The values in the table are not measured but calculated: density and volume per atom for 18 crystals of space group Cmc2_1, obtained with PET-OMat-S in UPET 0.3.1. The mean atomic mass is not a result of the calculations. It follows directly from the chemical formula.

```
crystal,density (g/cm³),mean atomic mass (u),volume per atom (Å³)
GaCuO2,5.713,41.32,12.01
Cs2S3,3.252,72.40,36.97
NaSi2N3,3.110,20.20,10.78
MoP2,5.914,52.63,14.78
Al3As2P,3.208,43.63,22.58
Ga3AsN2,5.785,52.02,14.93
Sr2ZnAsP,4.307,69.30,26.72
Al2InAs3,4.301,65.59,25.32
Al2InP3,3.220,43.62,22.50
Al2InN3,4.782,35.13,12.20
Mg2ZnSe2S,3.433,50.67,24.50
TaGaO4,6.715,52.44,12.97
Mg2SbN3,4.223,35.40,13.92
Na2GeO3,3.197,27.77,14.42
WSbP,9.996,112.19,18.64
WP2,9.134,81.93,14.90
La2Ti2O7,5.625,44.14,13.03
Li2FeO3,2.925,19.62,11.14
```

If we order the crystals by mean atomic mass, the volume per atom mostly increases along the list as well. Check MoP2 and Al3As2P for yourself. MoP2 has the higher mean atomic mass (52.63 u, against 43.63 u for Al3As2P), yet its volume per atom (14.78 Å³) is smaller than that of Al3As2P (22.58 Å³). Going down the group, the volume per atom rises at each step: Al2InN3 12.20 Å³, Al2InP3 22.50 Å³, Al2InAs3 25.32 Å³.